Crystals of three elements and their calculated net spin moments per atom

For 14 crystals of three elements, I calculated the net spin moments per atom with PBE, using VASP. The values are collected below. Before these calculations, the structures were relaxed with a different method, PBEsol. Note that the mean atomic mass column comes from the chemical formula, not from the calculations.

<table>
<tr><th>crystal</th><th>structure</th><th>mean atomic mass (u)</th><th>net moment per atom (μB)</th></tr>
<tr><td>Mn2PdIr</td><td>C2/m</td><td>102.13</td><td>0.0</td></tr>
<tr><td>LiMg14Ti</td><td>Amm2</td><td>24.69</td><td>0.0</td></tr>
<tr><td>Nb2Co7Mo4</td><td>R3m</td><td>75.55</td><td>0.1</td></tr>
<tr><td>TiGa3O6</td><td>R3</td><td>35.30</td><td>0.1</td></tr>
<tr><td>Ti3Co8Mo</td><td>P-4m2</td><td>59.25</td><td>0.2</td></tr>
<tr><td>RuPbO3</td><td>I4/mcm</td><td>71.25</td><td>0.3</td></tr>
<tr><td>NbVO4</td><td>I4_1md</td><td>34.64</td><td>0.3</td></tr>
<tr><td>Al2Co3Cu3</td><td>R-3m</td><td>52.68</td><td>0.4</td></tr>
<tr><td>Cu2OF2</td><td>I4_1/amd</td><td>36.22</td><td>0.4</td></tr>
<tr><td>Al3Co3Ni2</td><td>P4mm</td><td>46.89</td><td>0.4</td></tr>
<tr><td>CrInO3</td><td>Pnma</td><td>42.96</td><td>0.6</td></tr>
<tr><td>KCrF3</td><td>I4/mcm</td><td>29.62</td><td>0.8</td></tr>
<tr><td>Fe3Co2Ni2</td><td>Cm</td><td>57.54</td><td>1.8</td></tr>
<tr><td>Mn2CoAu</td><td>P4/mmm</td><td>91.44</td><td>2.2</td></tr>
</table>

Within this table, knowing the mean atomic mass of a crystal tells one little about its net spin moment per atom.